All formation energy, volume per atom and band gap values for the 13 crystals of three elements below were calculated in CP2K 2026.2 at the PBE+D4 level. With PBE+D4, calculated band gaps tend to fall below the measured values.

| crystal | structure | formation energy (eV/atom) | volume per atom (Å³) | band gap (eV) |
|---|---|---|---|---|
| Mg5ZnO6 | Cmmm | -2.45 | 9.7 | 2.50 |
| ZnSiN2 | R3m | -0.63 | 10.6 | 0.92 |
| BiPO4 | P2_1/c | -1.88 | 12.6 | 3.54 |
| LiAuO2 | C2/c | -0.88 | 13.0 | 1.18 |
| CaAgO2 | Cmme | -1.61 | 13.4 | 0.00 |
| CdCuAg | Cmcm | 0.07 | 16.9 | 0.00 |
| NaLi3Cl4 | Pm-3m | -1.94 | 18.4 | 5.82 |
| Al2GaAs3 | Imm2 | -0.39 | 22.9 | 1.43 |
| Ga3SbAs2 | I-4m2 | -0.20 | 24.8 | 0.00 |
| ZnIn2Se4 | I-42m | -0.57 | 27.0 | 0.82 |
| Ba2SrCl6 | P-62m | -2.76 | 28.2 | 4.52 |
| In3SbP2 | P3m1 | -0.11 | 28.8 | 0.00 |
| Ga4BiSb3 | P-4m2 | -0.05 | 29.8 | 0.00 |

For the 3 crystals that contain antimony, the mean band gap comes to 0.00 eV, and for the others to 2.07 eV. In general, a higher formation energy goes along with a smaller band gap in this set. This is not without exceptions. Al2GaAs3, whose formation energy of -0.39 eV/atom is higher than that of CaAgO2 (-1.61 eV/atom), has a band gap of 1.43 eV, which is larger than the 0.00 eV of CaAgO2.